This table covers 7 crystals that contain indium. Its columns give the density and shear modulus. The numbers come from SevenNet-0 calculations run in SevenNet 0.13.0.

```
crystal       structure  density (g/cm³)  shear modulus (GPa)
In3AsO6              R3              6.4                 24.1
ScInN2               C2              6.4                 83.7
Sr3CaIn2Pd4          P1              6.2                 13.1
YInCd2O5       P6_3/mmc              6.0                 32.4
Y2Sc3InN6            Cm              5.5                 91.7
In6BiSbAs2P2         C2              5.5                 13.4
InCuSeS             P-4              5.1                 16.4
```

The shear modulus is highest for Y2Sc3InN6. Its value is 91.7 GPa. The shear modulus is lowest for Sr3CaIn2Pd4. Its value is 13.1 GPa. Does the shear modulus depend on the density here? The table gives no clear sign of it.

Keep one limit in mind. These calculations do not show whether all of these crystals can be made. Some are known only on paper.